**Computed maximum atomic spin moment and gap between filled and empty levels across point defects in crystals that contain oxygen**

Below are 9 point defects in crystals that contain oxygen. For each, the table gives maximum atomic spin moment and gap between filled and empty levels, calculated with optB88-vdW in SIESTA 5.4.2. Before these calculations, the crystal structures had been relaxed with another method, PBE.

| crystal | crystal structure | defect | max. spin moment of an atom (μB) | gap between filled and empty levels (eV) |
|---|---|---|---|---|
| MgZnGeO4 | C2/m | 6.25% N | 0.5 | 0.11 |
| Sc2TaNbO8 | P2 | Cu interstitial, cell of 25 atoms | 0.3 | 0.00 |
| ZnWO4 | P2/c | V-doped, cell of 24 atoms | 0.2 | 0.00 |
| CaMnO3 | Pnma | 8.33% N | 2.7 | 0.03 |
| Zr3HfO8 | P-4m2 | Hf vacancy, cell of 47 atoms | 0.7 | 0.17 |
| CaSnB2O6 | R-3 | Sb-doped, cell of 40 atoms | 0.2 | 0.16 |
| ZrHfO4 | P-4m2 | N-doped, cell of 24 atoms | 0.5 | 0.28 |
| MgZn3O4 | R3m | Zn vacancy (site 3 of 3), cell of 31 atoms | 0.4 | 0.00 |
| Ti3NiO6 | R3 | 8.33% N | 1.1 | 0.00 |

In this table, gap between filled and empty levels and maximum atomic spin moment show no clear relation.